## A table of crystals that contain oxygen with their minimum direct gaps

Below are the minimum direct gaps of 9 crystals that contain oxygen. We calculated them with SCAN, using VASP. The calculations used structures already relaxed with a different method, PBEsol. Unlike the other values, the mean atomic mass is simply worked out from the formula.

| crystal | structure | mean atomic mass (u) | minimum direct gap (eV) |
|---|---|---|---|
| NbAlO4 | P2_1/c | 30.6 | 2.57 |
| Cs2HgS2O6 | R-3m | 57.0 | 2.32 |
| SiO2 | P4_2/mnm | 20.0 | 6.35 |
| TaNbO5 | I4mm | 50.6 | 1.69 |
| Sr2ZrTiO6 | Amm2 | 41.0 | 3.56 |
| HfSiO4 | P2_1/c | 45.1 | 3.58 |
| GeO2 | I4_1/amd | 34.9 | 3.50 |
| PbAsO3 | Fm-3m | 66.0 | 1.31 |
| Li8GeO6 | P6_3cm | 14.9 | 4.18 |

The minimum direct gap ranges from 1.31 eV for PbAsO3 to 6.35 eV for SiO2. Crystals with a higher mean atomic mass tend to have a smaller minimum direct gap. The rule is not strict. HfSiO4 is an exception. Its mean atomic mass is higher than that of NbAlO4 (45.1 u against 30.6 u). Yet its minimum direct gap is larger: 3.58 eV against 2.57 eV.